This table covers 10 crystals of space group P4/mmm and gives mean nearest-neighbour distance, formation energy and density for each. The values come from r2SCAN calculations run in VASP.

| crystal | mean nearest-neighbour distance (Å) | formation energy (eV/atom) | density (g/cm³) |
|---|---|---|---|
| Ti2SnPbO6 | 2.1271 | -2.478 | 7.081 |
| CaGeSn2O6 | 2.1737 | -1.731 | 5.702 |
| K2PtF4 | 2.2122 | -2.319 | 4.556 |
| LaNbPb2O6 | 2.2510 | -2.117 | 7.600 |
| Lu2Ga8Co | 2.7010 | -0.469 | 8.573 |
| Al2SbAs | 2.7519 | -0.036 | 4.945 |
| Cd2SeS | 2.7888 | -0.664 | 6.421 |
| CsPbIF2 | 2.8631 | -2.091 | 5.150 |
| ScZnAu6 | 2.8952 | -0.326 | 15.351 |
| In3Ag | 3.0737 | 0.007 | 8.086 |

No crystal in the table exceeds In3Ag in formation energy, at 0.007 eV/atom. None falls below Ti2SnPbO6, at -2.478 eV/atom. Sort the rows by mean nearest-neighbour distance, and the formation energy mostly rises along with it. One exception is CsPbIF2. Its mean nearest-neighbour distance is larger than that of Lu2Ga8Co, 2.8631 Å against 2.7010 Å. Yet its formation energy is lower, -2.091 eV/atom against -0.469 eV/atom. Averaged over the 3 crystals that contain lead, the formation energy is -2.229 eV/atom. Over all other crystals it is -0.791 eV/atom.